Crystals of space group Imm2 that contain gallium: volume per atom, formation energy and density of states near the Fermi level

I ran PBE calculations in VASP on 17 crystals of space group Imm2 that contain gallium, and the table below collects their volume per atom, formation energy and density of states near the Fermi level. The column for mean atomic mass is derived from each formula, not computed.

| crystal | mean atomic mass (u) | volume per atom (Å³) | formation energy (eV/atom) | DOS within 0.2 eV of the Fermi level (states/eV per atom) |
|---|---|---|---|---|
| GaFe2N3 | 37.24 | 10.3 | -0.01 | 0.57 |
| Al2GaAsN2 | 37.77 | 14.1 | -0.66 | 0.14 |
| Ga2In3As2N3 | 67.58 | 18.6 | 0.04 | 0.13 |
| Al2GaAs2N | 47.92 | 18.7 | -0.45 | 0.03 |
| NaGaCuS3 | 42.07 | 18.7 | -0.29 | 0.44 |
| SrZn2Ga2 | 71.57 | 20.9 | -0.35 | 0.35 |
| SrAl2Ga2 | 56.21 | 22.0 | -0.33 | 0.24 |
| GaIn2As2N | 77.20 | 22.4 | -0.03 | 0.11 |
| AlGaSbP3 | 51.90 | 24.0 | -0.10 | 0.32 |
| GaIn2Sb2N | 92.81 | 24.8 | 0.10 | 0.42 |
| Ga5Sb4N | 84.97 | 25.5 | -0.03 | 0.10 |
| SrGa2In2 | 91.34 | 26.1 | -0.31 | 0.31 |
| GaSb2AsP2 | 75.02 | 27.2 | 0.18 | 0.30 |
| SrGa2Sn2 | 92.90 | 27.4 | -0.28 | 0.41 |
| Ga5Bi3P2 | 103.75 | 27.8 | -0.09 | 0.08 |
| GaSbTe2Se | 105.13 | 28.0 | -0.08 | 0.46 |
| V2GaIn2Sb5 | 101.00 | 32.5 | 0.18 | 0.37 |

GaFe2N3 has the highest density of states near the Fermi level here (0.57 states/eV per atom), while Al2GaAs2N has the lowest (0.03 states/eV per atom). The density of states near the Fermi level does not follow the formation energy in any clear way here. For the 5 entries that contain arsenic, the mean density of states near the Fermi level comes to 0.14 states/eV per atom. For the others it is 0.34 states/eV per atom. Caveat: calculations of this kind say nothing about whether all of these crystals can be made, and some have only been described on paper.